## A table of germanium-doped crystals that contain antimony with their change in volume per atom and distance to the site's neighbours

The table below lists the change in volume per atom and distance to the site's neighbours of 12 germanium-doped crystals that contain antimony, all calculated with LDA in VASP.

| crystal | crystal structure | defect | change in volume (%) | mean distance to neighbours (Å) |
|---|---|---|---|---|
| Ga3Sb2As | P3m1 | Ge-doped, +3% biaxial strain in the (0001) plane, cell of 24 atoms | -0.876 | 2.4540 |
| AlGaBiSb | R3m | Ge-doped, cell of 28 atoms | -2.206 | 2.4565 |
| AlInSbAs | P3m1 | Ge-doped, cell of 36 atoms | -1.514 | 2.5183 |
| GaInSbAs | R3m | Ge-doped, cell of 28 atoms | -0.789 | 2.5057 |
| GaInSb2 | P3m1 | Ge-doped, cell of 36 atoms | -1.390 | 2.5313 |
| Al3Ga2Sb5 | R3m | Ge-doped, cell of 30 atoms | -1.502 | 2.4496 |
| In2SbP | P3m1 | Ge-doped, +0.5% biaxial strain in the (0001) plane, cell of 36 atoms | -0.266 | 2.5775 |
| AlGaSbAs | P3m1 | Ge-doped, −2% biaxial strain in the (0001) plane, cell of 36 atoms | -0.173 | 2.3980 |
| Al3GaSb4 | P-4m2 | Ge-doped, cell of 32 atoms | -1.376 | 2.4517 |
| InAlSb2 | R3m | Ge-doped, cell of 28 atoms | 0.757 | 2.7343 |
| AlIn2Sb2As | Imm2 | Ge-doped, cell of 30 atoms | 0.618 | 2.6389 |
| B3SbAs2 | Imm2 | Ge-doped, cell of 30 atoms | -0.041 | 2.0792 |

Comparing distance to the site's neighbours with change in volume per atom, we find no clear relation between the two in this table. Of all the crystals listed, Ge-doped InAlSb2 has the largest change in volume per atom, 0.757 %, while Ge-doped AlGaBiSb has the smallest, -2.206 %.